Table of minimum direct gap, density and lattice parameter c: crystals of space group Pbcn

For 6 crystals of space group Pbcn we have calculated the minimum direct gap, density and lattice parameter c with PBE, and the runs were done in the unnamed code. The results are tabulated below. Mean atomic masses are worked out from the formulae alone and are not part of the computed results.

| crystal | minimum direct gap (eV) | density (g/cm³) | mean atomic mass (u) | c (Å) |
|---|---|---|---|---|
| SnO2 | 1.009 | 6.76 | 50.24 | 5.31 |
| BiVO4 | 2.609 | 6.51 | 53.99 | 5.39 |
| Al2O3 | 5.312 | 3.95 | 20.39 | 4.99 |
| BiPO4 | 3.330 | 6.65 | 50.66 | 5.27 |
| TiO2 | 2.668 | 4.22 | 26.62 | 4.92 |
| TaBiO4 | 3.143 | 8.60 | 75.65 | 5.22 |

The density is highest for TaBiO4 (8.60 g/cm³) and lowest for Al2O3 (3.95 g/cm³). Density and mean atomic mass broadly go together here: a higher density usually comes with a higher mean atomic mass. SnO2 goes against this: its density is higher than that of BiVO4 (6.76 g/cm³ against 6.51 g/cm³), yet its mean atomic mass is lower (50.24 u against 53.99 u). The atoms of BiVO4 are heavier than those of SnO2 but occupy 13.8 Å³ each against 12.3 Å³. The extra room is what makes BiVO4 the less dense crystal. Of the crystals listed, 3 contain bismuth. Their mean density is 7.25 g/cm³, whilst the others come to 4.98 g/cm³.